The table below lists the density and electronic permittivity of 14 crystals that contain fluorine, all calculated with PBEsol in VASP.

```
crystal            structure  density (g/cm³)  electronic relative permittivity
CdF2                  P3_121              6.4                               3.1
AlTlF4                P4/mmm              6.1                               2.8
Li2PtF6             P4_2/mnm              5.4                               2.7
Sr3CdF8                Pm-3m              4.8                               2.4
Cs2PtCl3F3              Fmm2              4.5                               2.8
KZnF3       cubic perovskite              4.0                               2.4
RbAlF4                P4/mbm              3.8                               2.1
Mg3ZnF8                 Pmmm              3.6                               2.1
KYF4                    R-3m              3.6                               2.2
Al2GaF9                P-3m1              3.3                               2.0
RbNaF2                P4/mmm              3.3                               2.0
CsLi3F4                Pm-3m              2.9                               2.2
ScF3                    R-3c              2.6                               2.3
NaPF6                  Fm-3m              2.3                               1.7
```

At one end of the range stands CdF2, whose density of 6.4 g/cm³ is the highest in the table, and at the other end NaPF6, with 2.3 g/cm³. The density and the electronic permittivity tend to rise together: where the density is higher, the electronic permittivity is mostly higher too. The tendency does not hold for every pair. RbAlF4 has the higher density (3.8 g/cm³ against 2.6 g/cm³ for ScF3), yet its electronic permittivity of 2.1 is lower than that of ScF3, at 2.3.